# Ionisation energy, electron affinity, band gap and mean nearest-neighbour distance of films that contain oxygen from calculation

Calculations with LDA in SIESTA 5.4.2 supply the ionisation energy, electron affinity, band gap and mean nearest-neighbour distance of the 11 films that contain oxygen gathered in the following table.

| crystal | crystal structure | film | ionisation energy (eV) | electron affinity (eV) | band gap (eV) | mean nearest-neighbour distance (Å) |
|---|---|---|---|---|---|---|
| ZrO2(010) | – | 8 Å, Zr at the surface | 3.8 | 1.4 | 2.4 | 2.01 |
| MgO(110) | rock salt | 17.9 Å | 4.6 | 2.4 | 2.2 | 2.06 |
| MgZnO2(010) | Cm | 6.5 Å | 5.8 | 3.5 | 2.3 | 1.90 |
| SrW2O6(010) | C2/m | 17.6 Å | 6.0 | 4.8 | 1.2 | 1.94 |
| TaVO5(010) | P2_1/m | 9.3 Å | 6.5 | 5.5 | 1.0 | 1.79 |
| In2O3(0001) | R-3c | 12.1 Å | 6.8 | 5.5 | 1.3 | 2.08 |
| SiO2(001) | rutile | 4.0 Å | 7.1 | 5.2 | 1.9 | 1.65 |
| ZrHfO4(010) | Pc | 15.1 Å | 7.2 | 3.7 | 3.5 | 2.05 |
| TiO2(100) | rutile | 9.2 Å | 7.8 | 5.5 | 2.4 | 1.84 |
| SnO2(110) | rutile | 6.8 Å | 8.0 | 7.0 | 1.0 | 2.02 |
| GeO2(0001) | P3_121 | 7.5 Å | 8.4 | 5.7 | 2.7 | 1.77 |

With 8.4 eV, GeO2(0001) has the highest ionisation energy in the table, and ZrO2(010) has the lowest, at 3.8 eV. A larger electron affinity is, for the most part, accompanied by a higher ionisation energy. For TaVO5(010), the electron affinity of 5.5 eV exceeds the 3.7 eV of ZrHfO4(010), yet its ionisation energy is lower, 6.5 eV against 7.2 eV, contrary to the trend.